The table below lists the maximum atomic spin moment and maximum gap near the Fermi level of 10 point defects in crystals that contain oxygen, calculated with BLYP in SIESTA. The geometries were not relaxed in these calculations but taken from an earlier relaxation with PBE.

```
crystal	crystal structure	defect	max. spin moment of an atom (μB)	max. gap near the Fermi level (eV)
TaInSi2O8	I-4m2	Si vacancy (site 2 of 2), cell of 35 atoms	0.769	3.10
TiO2	I4_1/amd	N-doped, +2.4% biaxial strain in the (001) plane, cell of 30 atoms	0.716	0.89
Na2ZnGeO4	C2/m	Cu-doped, cell of 32 atoms	0.548	0.59
Sc2AlInO6	R3	Sc vacancy (site 2 of 2), cell of 39 atoms	0.530	3.16
LiNbGeO5	Pnma	Li-on-Nb antisite, cell of 32 atoms	1.298	2.42
ZrHfO4	I4_1/a	Hf vacancy, cell of 23 atoms	0.591	3.68
Y2O3	C2/m	Y vacancy (site 2 of 3), cell of 29 atoms	0.618	3.83
SrFe2P4O14	P-1	Mn-doped, cell of 42 atoms	4.024	0.34
Ba2MnO3	C2/c	Cr-doped, cell of 24 atoms	4.195	0.37
InCuO2	R-3m	Co-doped, cell of 28 atoms	2.775	0.35
```

In most cases, a crystal with a larger maximum gap near the Fermi level has a smaller maximum atomic spin moment. The Si vacancy in TaInSi2O8 and Cu-doped Na2ZnGeO4 run against this tendency. The Si vacancy in TaInSi2O8 has the larger maximum gap near the Fermi level of the two (3.10 eV against 0.59 eV), yet its maximum atomic spin moment is larger (0.769 μB against 0.548 μB). Of the crystals in the table, the Y vacancy in Y2O3 has the largest maximum gap near the Fermi level (3.83 eV) and Mn-doped SrFe2P4O14 the smallest (0.34 eV).